## Results for crystals that contain iodine: Young's modulus and minimum direct gap

The table lists Young's modulus and minimum direct gap for 10 crystals that contain iodine. All values were calculated with r2SCAN+D3(BJ) in VASP 6.6.1.

```
crystal           Young's modulus (GPa)  minimum direct gap (eV)
Mg3ICl5 (P31m)                     26.9                      5.6
LiI (wurtzite)                     15.0                      5.1
MgI2 (CdI2 type)                   26.1                      4.5
Be2AsI (P3m1)                      53.7                      2.5
PI3 (P6_3)                         13.5                      2.2
HgI (I4/mmm)                       19.1                      2.2
AuI (P4_2/ncm)                     18.4                      2.1
CuI (wurtzite)                     41.8                      1.8
SnI4 (P-43m)                        8.7                      1.3
La2GeI2 (R-3m)                     35.4                      0.6
```

Knowing the Young's modulus of a crystal here says little about its minimum direct gap. The Young's modulus ranges from 8.7 GPa for SnI4 to 53.7 GPa for Be2AsI.